**Crystals of four elements with their calculated band gap and effective electron mass**

Below are 11 crystals of four elements with their band gap and effective electron mass. The values come from TPSS calculations run in VASP. Relaxation of the structures was done earlier, using PBEsol. The mean atomic mass is given for reference. It is derived from the formula, not computed.

| crystal | structure | band gap (eV) | mean atomic mass (u) | electron mass (mₑ) |
|---|---|---|---|---|
| Li2TaPO6 | R3 | 3.841 | 32 | 1.367 |
| YAl2GaN4 | P-42m | 1.842 | 34 | 0.227 |
| Ti2GeSnO8 | Cmm2 | 1.756 | 35 | 1.450 |
| Si2Ge3SnN8 | Pm | 2.246 | 36 | 0.303 |
| Sr2VGaO6 | Fm-3m | 1.501 | 39 | 1.592 |
| In8SiGeO16 | P-1 | 1.256 | 49 | 0.221 |
| Al2GaIn2P5 | Cm | 1.258 | 51 | 0.151 |
| Ba2TaAlO6 | Fm-3m | 3.686 | 58 | 0.823 |
| Ga5SbAs2P2 | I-4m2 | 0.661 | 68 | 0.061 |
| Mg6Zn2Te7Se | Imm2 | 0.751 | 78 | 0.286 |
| HgPbSeS | P3m1 | 0.487 | 130 | 0.121 |

In most pairs of crystals, the one with the larger effective electron mass also has the larger band gap. Not every crystal fits. Sr2VGaO6 has the larger effective electron mass (1.592 mₑ, against 0.303 mₑ for Si2Ge3SnN8) but the smaller band gap (1.501 eV, against 2.246 eV). The effective electron mass ranges from 0.061 mₑ for Ga5SbAs2P2 to 1.592 mₑ for Sr2VGaO6. Splitting the table helps here. The 5 crystals that contain oxygen have a mean effective electron mass of 1.091 mₑ, the others one of 0.192 mₑ.